Calculated surface energy, work function and mean nearest-neighbour distance for films that contain germanium

We ran LDA calculations in GPAW 26.7.0 on 8 films that contain germanium, and the table shows the resulting surface energy, work function and mean nearest-neighbour distance.

```
crystal	crystal structure	film	surface energy (J/m²)	work function (eV)	mean nearest-neighbour distance (Å)
SrLaGe4(11-20)	P6/mmm	8.7 Å	0.69	3.71	2.73
CoNiSiGe(110)	P4mm	6.6 Å	1.34	4.96	2.30
HfGe2(001)	Cmcm	9.3 Å	1.48	4.47	2.61
NiPtGe2(100)	Pmn2_1	7.1 Å	1.64	4.96	2.36
MnPdGe(10-10)	P-62m	4.0 Å	1.74	4.81	2.52
Ni2SiGe(010)	P2_1/m	5.0 Å	2.01	4.84	2.24
TiTaSi2Ge2(110)	F222	6.3 Å	2.03	4.78	2.45
WSiGe(001)	Cmcm	4.6 Å	2.20	4.85	2.54
```

Crystals with a larger work function mostly have a smaller mean nearest-neighbour distance, although the trend is not strict. The tendency does not hold for NiPtGe2(100) and Ni2SiGe(010). Although the work function of NiPtGe2(100) is larger (4.96 eV against 4.84 eV), its mean nearest-neighbour distance is larger than that of Ni2SiGe(010) (2.36 Å against 2.24 Å).